For 16 crystals that contain tin, the elastic constant C33 and elastic constant C44 were calculated with SevenNet-0, using SevenNet, and are collected in the table that follows. The mean atomic mass requires no calculation of the kind described above, since it is fixed by the formula.

| crystal | structure | C33 (GPa) | mean atomic mass (u) | C44 (GPa) |
|---|---|---|---|---|
| SiSn3 | P-4m2 | 68.00 | 96.1 | 16.5 |
| Si5Sn2Pb | P-42m | 69.48 | 73.1 | 19.3 |
| Si5Sn3 | R3m | 91.07 | 62.1 | 18.4 |
| AgAu2Sn3 | R-3c | 92.60 | 143.0 | 13.2 |
| Rb2Sn2O5 | P4/mmm | 95.36 | 54.3 | 32.5 |
| NiAgSn2 | P-3m1 | 100.22 | 101.0 | 29.8 |
| Cu5Au3Sn8 | P-3m1 | 103.74 | 116.1 | 21.5 |
| CoNi2Sn6 | P-3m1 | 104.64 | 98.7 | 24.1 |
| HfSnS4 | R-3m | 117.39 | 70.9 | 27.3 |
| MgPd2Sn2 | P4/nmm | 124.99 | 94.9 | 2.3 |
| Ga2Ni2Sn | P4/mbm | 163.84 | 75.1 | 19.9 |
| ScMn3Fe3Sn6 | P6mm | 192.85 | 83.8 | 26.0 |
| BaSnSO2 | P4/mmm | 199.05 | 64.0 | 33.4 |
| KLaSn2O6 | P4/mmm | 256.48 | 51.1 | 67.7 |
| Ca2TiSnO6 | P4/mmm | 309.07 | 34.3 | 79.0 |
| Si3Sn2C5 | P3m1 | 343.28 | 38.2 | 89.1 |

In most cases, the crystals whose elastic constant C44 is higher are also those whose elastic constant C33 is higher. Consider, as a counterexample, Rb2Sn2O5 and Ga2Ni2Sn. The elastic constant C44 is 32.5 GPa for Rb2Sn2O5 and 19.9 GPa for Ga2Ni2Sn, whereas the elastic constant C33 is 95.36 GPa and 163.84 GPa, so the elastic constant C33 of Rb2Sn2O5 is lower despite its higher elastic constant C44. A further exception should be recorded. Of Si5Sn2Pb and MgPd2Sn2, it is Si5Sn2Pb that has the higher elastic constant C44 (19.3 GPa, compared with 2.3 GPa for MgPd2Sn2). Nevertheless, its elastic constant C33 is lower, with 69.48 GPa for Si5Sn2Pb and 124.99 GPa for MgPd2Sn2. The elastic constant C44 ranges from 2.3 GPa for MgPd2Sn2 to 89.1 GPa for Si3Sn2C5.